The table below lists the maximum atomic spin moment and formation energy of 12 crystals of space group P2/m, all calculated with PBEsol in Quantum ESPRESSO.

```json
[
  {"crystal": "TaVSe5", "max. spin moment of an atom (μB)": 0.69, "formation energy (eV/atom)": -0.3219},
  {"crystal": "V3WO8", "max. spin moment of an atom (μB)": 1.03, "formation energy (eV/atom)": -2.3740},
  {"crystal": "CoCu5", "max. spin moment of an atom (μB)": 1.44, "formation energy (eV/atom)": 0.0838},
  {"crystal": "Co2Ag3Ru", "max. spin moment of an atom (μB)": 1.74, "formation energy (eV/atom)": 0.4724},
  {"crystal": "Co4NiCu2Pt", "max. spin moment of an atom (μB)": 1.79, "formation energy (eV/atom)": 0.0966},
  {"crystal": "CoNiPd2", "max. spin moment of an atom (μB)": 2.03, "formation energy (eV/atom)": 0.0926},
  {"crystal": "MnNiPd2O4", "max. spin moment of an atom (μB)": 2.41, "formation energy (eV/atom)": -0.9836},
  {"crystal": "MnCr3S4", "max. spin moment of an atom (μB)": 2.75, "formation energy (eV/atom)": -0.5345},
  {"crystal": "FeNiPt2", "max. spin moment of an atom (μB)": 3.03, "formation energy (eV/atom)": -0.1134},
  {"crystal": "MnCr3Se4", "max. spin moment of an atom (μB)": 3.71, "formation energy (eV/atom)": -0.2682},
  {"crystal": "MnCr3Te4", "max. spin moment of an atom (μB)": 3.74, "formation energy (eV/atom)": 0.0358},
  {"crystal": "Mn3NiF8", "max. spin moment of an atom (μB)": 4.11, "formation energy (eV/atom)": -2.1228}
]
```

The largest maximum atomic spin moment belongs to Mn3NiF8 (4.11 μB), the smallest maximum atomic spin moment to TaVSe5 (0.69 μB). For this set of crystals there is no obvious connection between the maximum atomic spin moment and the formation energy.